Mean nearest-neighbour distance and work function of films that contain aluminium

The table below lists the mean nearest-neighbour distance and work function of 12 films that contain aluminium, calculated with PBE in the unnamed code.

```
crystal	crystal structure	film	mean nearest-neighbour distance (Å)	work function (eV)
HfAl(11-20)	WC type	10.7 Å	2.8683	3.31
AlIn5Sn(100)	–	12 Å, Sn at the surface	3.0512	3.96
Al3Ga2(010)	C2/m	7.4 Å	2.7986	3.99
Al6Co(001)	–	13 Å, Al at the surface	2.5963	4.03
Mn4Al2PbSb(100)	–	10 Å, Pb at the surface	2.5834	4.13
Al2NiCu(010)	Cm	5.8 Å	2.4314	4.15
Al2Pt(100)	I4/mcm	9.1 Å	2.5745	4.33
Al2Cu(100)	I4/mcm	15.2 Å	2.5122	4.39
AlNi(10-10)	R-3m	3.9 Å	2.3967	4.45
MnAlNiSi(110)	F-43m	8.0 Å	2.4077	4.59
AlIn2SbP2(100)	I4mm	7.4 Å	2.5249	4.88
Al6CoIr5(010)	Cmmm	6.4 Å	2.5515	4.95
```

Work function and mean nearest-neighbour distance run roughly against each other: the crystals with a larger work function mostly have a smaller mean nearest-neighbour distance. A counterexample is given by Al6CoIr5(010) and Al2NiCu(010). Although Al6CoIr5(010) has the larger work function (4.95 eV against 4.15 eV), a larger mean nearest-neighbour distance is obtained for it (2.5515 Å against 2.4314 Å). The largest mean nearest-neighbour distance in the table is found for AlIn5Sn(100) (3.0512 Å), and the smallest mean nearest-neighbour distance for AlNi(10-10) (2.3967 Å).